### Elastic constant C13, minimum optical phonon frequency, formation energy and elastic constant C12 for crystals that contain arsenic

The following values are calculated, not measured: elastic constant C13, minimum optical phonon frequency, formation energy and elastic constant C12 for 15 crystals that contain arsenic, obtained with PET-OMat-S in UPET 0.3.1.

| crystal | structure | C13 (GPa) | min. optical phonon at Γ (cm⁻¹) | formation energy (eV/atom) | C12 (GPa) |
|---|---|---|---|---|---|
| Al2B2AsN3 | P3m1 | 81 | 104.5 | -0.65 | 222.7 |
| NiPtAs | P4/nmm | 153 | 31.0 | -0.17 | 135.0 |
| Ba2TaAsS6 | R-3 | 45 | -160.8 | -1.15 | 101.1 |
| FeNiAs4 | R-3m | 112 | 84.6 | -0.08 | 98.9 |
| MgRhAs2 | R3m | 50 | 37.3 | -0.08 | 89.7 |
| Ce2GaSb4As | I4mm | 43 | 45.7 | -0.57 | 63.4 |
| SrAg2As2 | P4/nmm | 48 | 40.1 | -0.44 | 52.2 |
| MgSi2GeAs4 | I-4 | 40 | 61.1 | -0.05 | 49.9 |
| ScAlAs2 | P3m1 | 46 | 45.7 | -0.62 | 40.1 |
| Y4CdAs4S | R3m | 39 | 15.5 | -0.95 | 39.6 |
| Ag3AsSe4 | I-42m | 40 | 27.4 | -0.08 | 39.5 |
| NaAsTeSe | P3m1 | 12 | 34.0 | -0.25 | 37.7 |
| KIn2AsC | P4mm | 19 | 60.9 | 0.43 | 37.5 |
| Na2FeCoAs2 | P-4m2 | 29 | 129.0 | -0.32 | 26.7 |
| Al2CuAsTe2 | I-4m2 | 43 | 54.4 | -0.38 | 25.8 |

As a rule, though not without exceptions, a higher elastic constant C13 goes together with a higher elastic constant C12 in this table. This does not hold for Al2CuAsTe2 and Y4CdAs4S. Although the elastic constant C13 of Al2CuAsTe2 is higher (43 GPa compared with 39 GPa), its elastic constant C12 is lower (25.8 GPa compared with 39.6 GPa). The elastic constant C13 ranges from 12 GPa for NaAsTeSe to 153 GPa for NiPtAs. Any negative entry among the phonon frequencies represents an imaginary mode. Its presence means that this form of the structure is not stable.